Results for germanium-doped crystals that contain nitrogen: substitution energy and distance to the site's neighbours

The table lists substitution energy and distance to the site's neighbours for 6 germanium-doped crystals that contain nitrogen. We compute all values with SevenNet-0 in SevenNet 0.13.0.

\begin{tabular}{lrrrr}
\hline
crystal & crystal structure & defect & substitution energy (eV) & mean distance to neighbours (Å) \\
\hline
Al3B5N8 & Cm & Ge-doped, cell of 32 atoms & 2.660 & 1.8187 \\
Mg2SiSnN4 & I-4 & Ge-doped, cell of 32 atoms & -0.842 & 1.9071 \\
GaAlN2 & Pmc2\_1 & Ge-doped, cell of 32 atoms & 2.813 & 1.9149 \\
AlGa5N6 & P3m1 & Ge-doped, cell of 48 atoms & 1.131 & 1.9300 \\
BN & – & Ge-doped, sheet, cell of 32 atoms & 7.024 & 2.1094 \\
ScInN2 & R-3m & Ge-doped, −2\% biaxial strain in the (0001) plane, cell of 28 atoms & 0.922 & 2.1661 \\
\hline
\end{tabular}

- The substitution energy spans from −0.842 eV for Ge-doped Mg2SiSnN4 to 7.024 eV for Ge-doped BN.
- In this table the distance to the site's neighbours and the substitution energy show no clear relation.
- A close match in distance to the site's neighbours (1.9071 Å for Ge-doped Mg2SiSnN4, 1.9149 Å for Ge-doped GaAlN2) goes with a clear difference in substitution energy (−0.842 eV against 2.813 eV).